**Computed maximum zone-centre phonon frequency without LO shift and Fermi velocity of selected crystals that contain tin**

The table lists the maximum zone-centre phonon frequency without LO shift and Fermi velocity of 16 crystals that contain tin, calculated with PBEsol in the unnamed code. The column of mean atomic mass comes from the chemical formula alone.

\begin{tabular}{lrrr}
\hline
crystal & max. phonon at Γ, no LO shift (cm⁻¹) & mean Fermi velocity (×10⁵ m/s) & mean atomic mass (u) \\
\hline
AuSn (NiAs type) & 163 & 11.392 & 157.8 \\
InAgAuSn (P3m1) & 171 & 10.576 & 134.6 \\
Ag2AuSn (P-6m2) & 158 & 11.463 & 132.9 \\
AgSn3 (P-3m1) & 124 & 9.250 & 116.0 \\
InAgSn (R3m) & 125 & 10.580 & 113.8 \\
AgPd2Sn (P-6m2) & 207 & 6.627 & 109.9 \\
NiPdSn2 (P-3m1) & 245 & 7.515 & 100.6 \\
NiPd2Sn (P4/mmm) & 224 & 1.756 & 97.6 \\
MnRh2Sn (Heusler) & 215 & 4.117 & 94.9 \\
Cu2SnSb (P-6m2) & 229 & 8.456 & 91.9 \\
NbGe2Sn (Pmm2) & 283 & 3.531 & 89.2 \\
SiGeSn2 (R3m) & 323 & 4.737 & 84.5 \\
Ge3Sn (Cmmm) & 186 & 10.376 & 84.1 \\
Ga3Sn (Cm) & 226 & 9.716 & 82.0 \\
Ti3Sn (Fm-3m) & 249 & 1.979 & 65.6 \\
Al3Sn (C2/m) & 308 & 11.173 & 49.9 \\
\hline
\end{tabular}

A higher mean atomic mass mostly goes with a lower maximum zone-centre phonon frequency without LO shift in this table. Compare NiPdSn2 and Ge3Sn: mean atomic mass 100.6 u against 84.1 u, maximum zone-centre phonon frequency without LO shift 245 cm⁻¹ against 186 cm⁻¹. Despite the higher mean atomic mass, NiPdSn2 has the higher maximum zone-centre phonon frequency without LO shift. Likewise, AuSn has a higher mean atomic mass than AgSn3 (157.8 u, 116.0 u), and still its maximum zone-centre phonon frequency without LO shift of 163 cm⁻¹ is higher than the 124 cm⁻¹ found for AgSn3.